The following table contains calculated band gap and density for 14 crystals that contain oxygen. The calculations were done with r2SCAN in the unnamed code. Note on the mean atomic mass: it follows from the formula and does not depend on the calculations.

| crystal | structure | band gap (eV) | mean atomic mass (u) | density (g/cm³) |
|---|---|---|---|---|
| Li2ScAlO4 | P-3m1 | 4.144 | 18.73 | 2.798 |
| Ge2SnO6 | C2 | 3.340 | 40.00 | 4.515 |
| NaMnPO4 | Pnma | 2.966 | 24.70 | 3.471 |
| CaTiO3 | P4mm | 2.625 | 27.19 | 3.845 |
| K2TaNbO6 | Imm2 | 2.505 | 44.80 | 5.792 |
| GeSnO4 | I4_1/a | 2.054 | 42.56 | 6.829 |
| Hf3PbO8 | Immm | 1.939 | 72.56 | 9.318 |
| Ca4BiPO | I4mm | 1.439 | 59.47 | 4.049 |
| TiCd2SiO6 | Fm-3m | 1.150 | 39.68 | 6.493 |
| Ag2BiO3 | Pnn2 | 0.973 | 78.79 | 8.598 |
| CdO | wurtzite | 0.180 | 64.20 | 6.562 |
| BaScO3 | cubic perovskite | 0.000 | 46.06 | 5.251 |
| Sr2NbSbO6 | Pmm2 | 0.000 | 48.59 | 4.764 |
| CaPd4O8 | R-3m | 0.000 | 45.67 | 5.381 |

Hf3PbO8 has the highest density in the table, at 9.318 g/cm³, while the lowest density, 2.798 g/cm³, belongs to Li2ScAlO4. There is a general tendency for the density to be higher when the mean atomic mass is higher. This does not hold for Ca4BiPO and TiCd2SiO6. Although the mean atomic mass of Ca4BiPO is higher (59.47 u compared with 39.68 u), its density of 4.049 g/cm³ is lower than the 6.493 g/cm³ of TiCd2SiO6. Although the atoms of Ca4BiPO are heavier on average, it is the less dense of the two because they take up more room: 24.388 Å³ per atom against 10.147 Å³ for TiCd2SiO6.